Volumes per atom for a set of crystals of three elements

The table below gives the calculated volumes per atom of 9 crystals of three elements, obtained with PBEsol in VASP 6.6.1. The mean atomic mass column is derived from the formula and is not a result of the runs.

```
crystal   structure  mean atomic mass (u)  volume per atom (Å³)
Ca4I5Br3         Cm                 86.21                 37.14
Hg4TeS3          Cm                128.27                 27.58
La3In4Cl     I4/mcm                113.93                 27.05
MgCu2Se2      P-4m2                 61.87                 19.17
TaWGe        P4/nmm                145.81                 16.18
Al4Ni3Pt         R3                 59.89                 12.68
Ni5Pd3B4         Cm                 54.66                 10.33
ZrGaH3         Cmcm                 32.79                 10.14
VCoO4          Cmmm                 28.98                  8.98
```

Crystals with a higher mean atomic mass tend to have a larger volume per atom as well. Not every pair fits. TaWGe has a mean atomic mass of 145.81 u and Ca4I5Br3 one of 86.21 u, yet the volume per atom of TaWGe (16.18 Å³) is smaller than that of Ca4I5Br3 (37.14 Å³).